Crystals with the rock-salt structure: lattice parameter a, formation energy and minimum direct gap

The table lists lattice parameter a, formation energy and minimum direct gap for 10 crystals with the rock-salt structure, calculated with r2SCAN in GPAW. The mean atomic mass in the table comes from the formula of each crystal rather than from the calculations.

| crystal | mean atomic mass (u) | a (Å) | formation energy (eV/atom) | minimum direct gap (eV) |
|---|---|---|---|---|
| AgI | 117 | 6.1370 | −0.3881 | 3.02 |
| BaSe | 108 | 6.6590 | −2.3665 | 2.56 |
| RbBr | 83 | 6.9247 | −2.0941 | 4.89 |
| LaN | 76 | 5.3065 | −1.5150 | 0.21 |
| NaI | 75 | 6.4677 | −1.6127 | 4.45 |
| AgCl | 72 | 5.5447 | −0.6291 | 3.54 |
| RbCl | 60 | 6.5933 | −2.2276 | 5.59 |
| MgSe | 52 | 5.4735 | −1.4640 | 3.48 |
| YN | 51 | 4.8903 | −1.9862 | 0.99 |
| GaN | 42 | 4.2284 | −0.2078 | 3.22 |

There is a general tendency for a higher mean atomic mass to go with a larger lattice parameter a. The tendency does not hold for LaN and RbCl. Although the mean atomic mass of LaN is higher (76 u compared with 60 u), its lattice parameter a of 5.3065 Å is smaller than the 6.5933 Å of RbCl.

Here, too, the tendency does not hold. For AgI, the mean atomic mass is higher than for RbBr (117 u and 83 u), whereas the lattice parameter a is smaller (6.1370 Å and 6.9247 Å). Although the mean atomic mass of LaN (76 u) is close to that of NaI (75 u), the two differ noticeably in lattice parameter a, with 5.3065 Å against 6.4677 Å. Averaged over the 3 crystals that contain nitrogen, the lattice parameter a is 4.8084 Å, while the remaining crystals average 6.2571 Å.